## Progress table: mean nearest-neighbour distance and formation energy of crystals that contain indium

So far I have finished 12 crystals that contain indium. The table shows their mean nearest-neighbour distance and formation energy, all calculated with SCAN in VASP 6.6.1.

| crystal | mean nearest-neighbour distance (Å) | formation energy (eV/atom) |
|---|---|---|
| AlInO3 (Cm) | 1.8884 | −2.465 |
| YGa2InN4 (I-4) | 2.0258 | −0.703 |
| In2Pt (antifluorite) | 2.7465 | −0.664 |
| AlGaIn2N4 (I-4) | 1.9676 | −0.600 |
| InAlN2 (R-3m) | 2.1369 | −0.563 |
| AlGa2In3P6 (P31m) | 2.4109 | −0.399 |
| ScIn5N6 (P31m) | 2.1377 | −0.398 |
| AlGa2In3As6 (P31m) | 2.5040 | −0.347 |
| Ga2InSbAs2 (P3m1) | 2.5437 | −0.206 |
| InBi (zinc blende) | 2.9144 | −0.086 |
| In2Ge (antifluorite) | 2.9418 | 0.075 |
| InAgBi2 (P-6m2) | 2.9879 | 0.087 |

Among these results, AlInO3 has the lowest formation energy (−2.465 eV/atom) and InAgBi2 the highest formation energy (0.087 eV/atom). As far as I can see, the formation energy tends to follow the mean nearest-neighbour distance: where the mean nearest-neighbour distance is larger, the formation energy is usually higher too.

The trend does not hold for In2Pt and ScIn5N6. Although the mean nearest-neighbour distance of In2Pt is larger (2.7465 Å compared with 2.1377 Å), its formation energy of −0.664 eV/atom is lower than the −0.398 eV/atom of ScIn5N6. For the 5 entries that contain aluminium, I get a mean formation energy of −0.875 eV/atom. The other crystals give a mean of −0.271 eV/atom.